### Computed volume per atom and density of crystals with the rock-salt structure

Here we have 12 crystals with the rock-salt structure. Their volume per atom and density were computed with PET-OMAD-S+D3(BJ), using UPET. The mean atomic mass column is not a result of the calculations but follows from the formula.

```
crystal  mean atomic mass (u)  volume per atom (Å³)  density (g/cm³)
AgI                       117                25.531              7.6
MgO                        20                 9.137              3.7
YN                         51                13.966              6.1
SrO                        52                16.326              5.3
RbF                        52                21.165              4.1
ScN                        29                10.836              4.5
MgS                        28                16.698              2.8
LiF                        13                 7.724              2.8
SrSe                       83                28.530              4.8
ZnO                        41                 9.514              7.1
CaS                        36                21.437              2.8
NaF                        21                11.994              2.9
```

There is a clear tendency in the table for a higher mean atomic mass to come with a larger volume per atom. The tendency does not hold for SrO compared with CaS. Although the mean atomic mass of SrO is higher, at 52 u against 36 u, its volume per atom of 16.326 Å³ is smaller than the 21.437 Å³ of CaS. Likewise, when we compare ZnO with MgS, we see a higher mean atomic mass for ZnO (41 u vs. 28 u) together with a smaller volume per atom (9.514 Å³ vs. 16.698 Å³). At one end of the volume per atom range we find SrSe with 28.530 Å³, and at the other end LiF with 7.724 Å³.